### Crystals that contain caesium: band gap and effective hole mass

Calculated with PBE in FLEUR MaX-R8.1, the band gap and effective hole mass of 7 crystals that contain caesium are set out below. The structures used had previously been relaxed with LDA. The column of mean atomic mass follows directly from each formula rather than from the calculations.

| crystal | structure | band gap (eV) | hole mass (mₑ) | mean atomic mass (u) |
|---|---|---|---|---|
| CsPbBr2Cl | P4/mmm | 1.4 | 0.13 | 107.07 |
| Cs2ICl | R-3m | 4.3 | 1.63 | 107.04 |
| CsPbBrCl2 | P4/mmm | 1.4 | 0.15 | 98.18 |
| Cs2TlBiF6 | Fm-3m | 2.5 | 0.33 | 79.32 |
| Cs2InBiF6 | Fm-3m | 1.5 | 0.27 | 70.36 |
| Cs2AgBiF6 | Fm-3m | 2.6 | 0.75 | 69.67 |
| Cs2RbBiF6 | Fm-3m | 4.7 | 1.30 | 67.43 |

On the whole, a larger band gap goes with a larger effective hole mass. Compare Cs2RbBiF6 with Cs2ICl: the band gap is 4.7 eV for Cs2RbBiF6 and 4.3 eV for Cs2ICl, so larger for Cs2RbBiF6, whereas the effective hole mass of Cs2RbBiF6, 1.30 mₑ, is smaller than that of Cs2ICl, 1.63 mₑ. Of the crystals listed, Cs2ICl has the largest effective hole mass (1.63 mₑ) and CsPbBr2Cl the smallest effective hole mass (0.13 mₑ).